Calculated values: defect formation energy and gap between filled and empty levels of point defects in crystals that contain gallium

Listed here are 11 point defects in crystals that contain gallium together with their defect formation energy and gap between filled and empty levels. All values were obtained from r2SCAN calculations carried out in VASP 6.6.1.

```
crystal      crystal structure                                                      defect  defect formation energy (eV)  gap between filled and empty levels (eV)
Ga3In2P3S3                Pmm2                            S interstitial, cell of 34 atoms                           0.8                                     1.679
Al4Ga3AsP6                 R3m  Al-on-Ga antisite (next to 1 As and 3 P), cell of 42 atoms                          −0.4                                     1.462
AlGaInSb3                   Cm                         Ga-on-In antisite, cell of 36 atoms                           0.1                                     0.614
GaBP2                     P3m1            B-on-Ga antisite (site 1 of 2), cell of 32 atoms                           0.0                                     0.589
Ga3SbAs2                    Cm           Sb-on-As antisite (site 1 of 4), cell of 36 atoms                           0.6                                     0.520
AlGa3In2N6                P3m1                  In vacancy (site 1 of 2), cell of 35 atoms                           5.7                                     0.205
Al2GaInO6                   R3                                Ga vacancy, cell of 39 atoms                           9.6                                     0.201
GaAs                      R-3m                           As interstitial, cell of 29 atoms                           3.0                                     0.000
Ga2AsP                      Cm                  As vacancy (site 1 of 2), cell of 31 atoms                           3.9                                     0.000
ScGaCu2O4                P-3m1                                Ga vacancy, cell of 31 atoms                           7.0                                     0.000
Al4Ga2Sb5As               P3m1                  Sb vacancy (site 2 of 5), cell of 35 atoms                           3.7                                     0.000
```

Crystals with a higher defect formation energy generally have a smaller gap between filled and empty levels. Compared with the B-on-Ga antisite in GaBP2, the S interstitial in Ga3In2P3S3 has a higher defect formation energy (0.8 eV versus 0.0 eV) but a larger gap between filled and empty levels (1.679 eV versus 0.589 eV), contrary to the general pattern. For the 4 crystals that contain phosphorus, the mean gap between filled and empty levels comes to 0.932 eV, whereas the other crystals average 0.220 eV.

For the neutral defects listed, energies refer to exchange of atoms with the pure elements.